Overview of the calculated volume per atom, minimum direct gap and effective hole mass of crystals that contain titanium

Calculations with PW91, carried out in VASP, provided the volume per atom, minimum direct gap and effective hole mass of the 8 crystals that contain titanium given in the table. The column for the mean atomic mass contains no calculated results, since this quantity is determined by the formula. Calculations of this kind do not show whether all of these crystals can be made, and some of them exist only on paper.

| crystal | volume per atom (Å³) | minimum direct gap (eV) | mean atomic mass (u) | hole mass (mₑ) |
|---|---|---|---|---|
| TiSi3O8 (P2/m) | 8.674 | 1.175 | 22 | 1.6 |
| TiSiO4 (Cmmm) | 9.345 | 1.061 | 23 | 1.9 |
| Y2TiGeO6 (R32) | 14.550 | 0.903 | 39 | 2.8 |
| Y2TiSnO6 (R32) | 14.996 | 1.076 | 44 | 2.9 |
| Y2TiPbO6 (R32) | 15.221 | 1.711 | 53 | 5.0 |
| BaTiCO (P3m1) | 18.759 | 1.295 | 53 | 1.9 |
| TiNiGe (half-Heusler) | 15.195 | 1.312 | 60 | 0.9 |
| ZrTiPb2O6 (Amm2) | 14.211 | 2.247 | 65 | 0.6 |

The largest minimum direct gap in the table is found for ZrTiPb2O6, at 2.247 eV, and the smallest for Y2TiGeO6, at 0.903 eV. Where the mean atomic mass is higher, the minimum direct gap is mostly larger too. This trend is not followed by Y2TiGeO6 and TiSi3O8. For Y2TiGeO6, the mean atomic mass is 39 u and the minimum direct gap is 0.903 eV, while for TiSi3O8 they are 22 u and 1.175 eV. Thus the mean atomic mass of Y2TiGeO6 is higher, but its minimum direct gap is smaller. A monotonic increase of the minimum direct gap is found down the group in the series Y2TiGeO6 0.903 eV, Y2TiSnO6 1.076 eV, Y2TiPbO6 1.711 eV.